For 7 crystals of space group Im-3m, the mean nearest-neighbour distance, density of states near the Fermi level and density given in the table were obtained from LDA calculations performed with SIESTA. Unlike the other columns, the mean atomic mass was obtained from the formula rather than from the calculations. The volumes obtained with LDA usually fall slightly below measured values, and the densities are correspondingly slightly too high.

\begin{tabular}{lrrrr}
\hline
crystal & mean atomic mass (u) & mean nearest-neighbour distance (Å) & DOS within 0.2 eV of the Fermi level (states/eV per atom) & density (g/cm³) \\
\hline
Fe4Co3Ni & 57 & 2.40 & 1.2 & 8.94 \\
Fe7W & 72 & 2.44 & 0.7 & 10.72 \\
Fe4Co3Pt & 74 & 2.46 & 1.2 & 10.81 \\
Ti3W5 & 133 & 2.70 & 1.2 & 14.53 \\
V3W5 & 134 & 2.65 & 0.5 & 15.52 \\
Nb3W5 & 150 & 2.75 & 0.4 & 15.53 \\
Ta3W5 & 183 & 2.75 & 0.4 & 19.04 \\
\hline
\end{tabular}

A larger mean nearest-neighbour distance is mostly found in crystals whose mean atomic mass is also higher. For V3W5 and Ti3W5 the tendency does not hold. With 134 u, the mean atomic mass of V3W5 is higher than the 133 u of Ti3W5, yet its mean nearest-neighbour distance, 2.65 Å, is smaller than 2.70 Å.